# Table of bulk modulus, Debye temperature and mean nearest-neighbour distance for crystals that contain nitrogen

Listed below are 9 crystals that contain nitrogen. Their bulk modulus, Debye temperature and mean nearest-neighbour distance were calculated in UPET 0.3.1 with PET-OMat-S.

```
crystal            bulk modulus (GPa)  elastic Debye temperature (K)  mean nearest-neighbour distance (Å)
Al2B2P3N (Fmm2)                   134                            754                               1.8768
ScAl2GaN4 (P3m1)                  165                            678                               1.9466
Ti2Nb3N5 (I4/mmm)                 281                            628                               2.1541
VW2CN2 (Amm2)                     349                            618                               2.1554
Ta2WMoN4 (Amm2)                   350                            556                               2.2082
TiInN2 (P4/mmm)                   191                            535                               2.2303
ZrHfCN (P4/mmm)                   238                            582                               2.3099
YIn4N5 (I4/mmm)                   156                            488                               2.3189
Nb4BP2N (P-3m1)                   200                            535                               2.3391
```

Crystals with a higher Debye temperature mostly have a smaller mean nearest-neighbour distance. An exception is ZrHfCN: its Debye temperature is higher than that of Ta2WMoN4 (582 K against 556 K), yet its mean nearest-neighbour distance is larger (2.3099 Å against 2.2082 Å). The highest Debye temperature belongs to Al2B2P3N at 754 K, the lowest Debye temperature to YIn4N5 at 488 K.